## Change in volume per atom and distance to the site's neighbours computed for point defects in crystals that contain hafnium

The following table gives calculated values of change in volume per atom and distance to the site's neighbours for 10 point defects in crystals that contain hafnium. All calculations used PET-OMat-S+D3(BJ) and were run in UPET 0.3.1.

| crystal | crystal structure | defect | change in volume (%) | mean distance to neighbours (Å) |
|---|---|---|---|---|
| HfTiO4 | P2_12_12 | 6.25% F | 1.2 | 2.1767 |
| ZrHfGe2O8 | I-4 | Sb-doped, cell of 24 atoms | 3.4 | 1.9964 |
| Hf3Se5S | P3m1 | Br-doped, cell of 36 atoms | -0.3 | 2.7712 |
| Hf2AgIrSn2 | R3m | V-doped, cell of 24 atoms | -1.1 | 2.6967 |
| HfSe2 | CdI2 type | 25% Ga | -1.7 | 2.6407 |
| HfSiO4 | I4_1/amd | Ir-doped, cell of 48 atoms | 2.0 | 1.8724 |
| HfSnS4 | P-3m1 | 11.1% Sb | 0.7 | 2.6227 |
| HfO2 | P2_1/c | 6.25% N | -0.1 | 2.1751 |
| ZrHf4Se10 | P-3m1 | 3.33% Sb | 0.2 | 2.8821 |
| Hf2PtS6 | P-3m1 | As-doped, cell of 36 atoms | -0.2 | 2.6486 |

The distance to the site's neighbours is largest for ZrHf4Se10 with 3.33% Sb and smallest for Ir-doped HfSiO4, at 2.8821 Å and 1.8724 Å respectively. A larger change in volume per atom mostly goes with a smaller distance to the site's neighbours in this table.

Compare ZrHf4Se10 with 3.33% Sb and HfSe2 with 25% Ga: the change in volume per atom is 0.2 % for ZrHf4Se10 with 3.33% Sb and -1.7 % for HfSe2 with 25% Ga, so ZrHf4Se10 with 3.33% Sb has the larger change in volume per atom. Its distance to the site's neighbours, however, is larger: 2.8821 Å against 2.6407 Å. Split the table into the 4 crystals that contain oxygen and the rest. The mean distance to the site's neighbours is 2.0551 Å for the first group and 2.7103 Å for the second.